# Tabulated maximum atomic spin moments for crystals that contain sulfur

Here we turn to 8 crystals that contain sulfur. Their maximum atomic spin moments, as listed in the table, come from calculations with PBEsol performed in FLEUR. The structures used here are those obtained from a preceding relaxation with r2SCAN. The column for mean atomic mass stands apart from the others, being derived from the formula rather than calculated.

| crystal | structure | mean atomic mass (u) | max. spin moment of an atom (μB) |
|---|---|---|---|
| MnS | rock salt | 43.50 | 4.29 |
| ScMn3S4 | Pm-3m | 42.25 | 4.23 |
| ScMnS2 | P4/mmm | 41.00 | 4.13 |
| MnCr2S4 | spinel | 41.02 | 4.11 |
| Sc3MnS4 | Pm-3m | 39.76 | 4.04 |
| MgMn4S6 | R-3 | 39.67 | 3.98 |
| Cr2CdS4 | spinel | 49.23 | 2.85 |
| CrAgS2 | R3m | 56.00 | 2.79 |

No clear relation between mean atomic mass and maximum atomic spin moment emerges from this table. The largest maximum atomic spin moment in the table, 4.29 μB, belongs to MnS, whereas CrAgS2 has the smallest, 2.79 μB.